**Density of states near the Fermi level and energy above the bulk of sheets that contain selenium**

The table lists density of states near the Fermi level and energy above the bulk for 15 sheets that contain selenium. All values were calculated with PBE+D3(BJ) in VASP.

| crystal | form | DOS within 0.2 eV of the Fermi level (states/eV per atom) | energy above the bulk (J/m²) |
|---|---|---|---|
| Ni2TeSe | single layer | 0.9 | 0.84 |
| TaTeSe | 2 layers | 0.9 | 0.64 |
| TaNbTe2Se2 | single layer | 0.8 | 0.62 |
| TiVTe2Se2 | single layer | 0.5 | 0.60 |
| Hf2VSe2S4 | single layer | 0.5 | 0.46 |
| VPtTe2Se2 | single layer | 0.5 | 0.62 |
| NbW2Se3S3 | 2 layers | 0.4 | 0.64 |
| Cu2TeSe | 2 layers | 0.4 | 0.62 |
| Zr3TaSe8 | 2 layers | 0.3 | 0.51 |
| TaSbSe4 | 2 layers | 0.3 | 0.46 |
| ZrSnTe2Se2 | single layer | 0.3 | 0.37 |
| ZrTeSe | 5 layers | 0.3 | 0.51 |
| NbSn2Se2S4 | 2 layers | 0.2 | 0.38 |
| ZrPtTe2Se2 | 2 layers | 0.2 | 0.61 |
| GaInSe3 | 3 layers | 0.1 | 0.44 |

Ni2TeSe has the highest energy above the bulk in the table, at 0.84 J/m². ZrSnTe2Se2 has the lowest, at 0.37 J/m². As a tendency, a higher energy above the bulk goes with a higher density of states near the Fermi level. The tendency does not hold for ZrPtTe2Se2 and Hf2VSe2S4. ZrPtTe2Se2 has a higher energy above the bulk (0.61 J/m² vs. 0.46 J/m²). Its density of states near the Fermi level is nonetheless lower (0.2 states/eV per atom vs. 0.5 states/eV per atom).